## Basal-plane product of resistivity and mean free path and formation energy of crystals that contain carbon

Data: basal-plane product of resistivity and mean free path and formation energy of 12 crystals that contain carbon, each value calculated in the unnamed plane-wave code with r2SCAN.

```
crystal,structure,basal-plane product of resistivity and mean free path (×10⁻¹⁶ Ω m²),formation energy (eV/atom)
TaMoCN,R3m,7.34,-0.5519
ZrHfCN,R3m,10.37,-1.5744
TiTaC,R3m,11.77,-0.6878
TaMo2CN2,P3m1,11.91,-0.6075
Sc2GaC2,I4/mmm,14.36,-0.5449
LaC2,I4/mmm,14.97,-0.4000
MoSiC2,R3m,15.40,0.2185
Zr2Ta2CN,P3m1,15.90,-0.9300
HfVMoC2,R3m,16.66,-0.5512
NbC,NiAs type,18.04,-0.5875
WSi2C3,P3m1,19.04,0.0588
Hf2CN,P-3m1,22.29,-1.3764
```

For these crystals, the formation energy gives no clear indication of the basal-plane product of resistivity and mean free path. The basal-plane product of resistivity and mean free path ranges from 7.34 ×10⁻¹⁶ Ω m² for TaMoCN to 22.29 ×10⁻¹⁶ Ω m² for Hf2CN.